The table below lists the formation energy, net spin moment per atom and lattice parameter a of 11 crystals of space group P4mm that contain gallium. I calculate all values with PBE in VASP 6.6.1.

```
crystal,formation energy (eV/atom),net moment per atom (μB),a (Å)
Ga2Fe3Co3Ir2,-0.167,1.407,2.93
CrGaFeCu,0.152,0.000,2.92
CeTi2Ga2Sb,-0.285,0.150,4.09
Ti3CrAl11Ga,-0.323,0.119,3.88
Ga2Fe3Co3Ag2,0.016,1.246,2.85
Ga2Fe3Co3Rh2,-0.230,1.412,2.93
Ga2Fe3Co3C,-0.119,0.802,3.75
Mn3GaFe3Ge,-0.083,1.485,3.63
TiGaCoNi,-0.419,0.218,3.03
MnGaNiAg,-0.024,0.808,2.86
Hf2NbVGa12,-0.256,0.067,3.93
```

CeTi2Ga2Sb has the largest lattice parameter a in the table, 4.09 Å, and Ga2Fe3Co3Ag2 the smallest, 2.85 Å. As a rule, though not a strict one, a crystal with a higher formation energy has a smaller lattice parameter a.

Hf2NbVGa12 and TiGaCoNi go against this: Hf2NbVGa12 has the higher formation energy (-0.256 eV/atom against -0.419 eV/atom), yet its lattice parameter a is larger, 3.93 Å against 3.03 Å. Mn3GaFe3Ge and Ga2Fe3Co3Rh2 break the trend too: Mn3GaFe3Ge has the higher formation energy (-0.083 eV/atom against -0.230 eV/atom), yet its lattice parameter a of 3.63 Å is larger than the 2.93 Å of Ga2Fe3Co3Rh2.